Calculations with PBE+D3(BJ) in GPAW yielded the maximum atomic spin moment and energy above the bulk of 12 sheets that contain oxygen, which are listed below.

| crystal | form | max. spin moment of an atom (μB) | energy above the bulk (J/m²) |
|---|---|---|---|
| CuSiO3 | single layer | 0.615 | 0.719 |
| FeCoO4 | single layer | 2.047 | 0.281 |
| Mn3CrO8 | single layer | 2.816 | 0.270 |
| CrCo3O8 | single layer | 1.325 | 0.313 |
| V2BrClO2 | 2 layers | 1.858 | 0.287 |
| VBrClO | 3 layers | 1.054 | 0.279 |
| V2CO2 | single layer | 0.534 | 0.472 |
| CoO2 | 5 layers | 0.743 | 0.340 |
| MnC2O6 | single layer | 2.863 | 0.101 |
| CoSO | single layer | 0.624 | 0.578 |
| CrNiO4 | single layer | 1.813 | 0.322 |
| VBrO | 2 layers | 1.831 | 0.296 |

As a rule, though not without exceptions, crystals whose energy above the bulk is higher have a smaller maximum atomic spin moment. One departure from the trend involves VBrO and VBrClO: VBrO has the higher energy above the bulk of the two (0.296 J/m² versus 0.279 J/m²) but the larger maximum atomic spin moment (1.831 μB versus 1.054 μB). Of all entries, MnC2O6 shows the largest maximum atomic spin moment, 2.863 μB, and V2CO2 the smallest, 0.534 μB.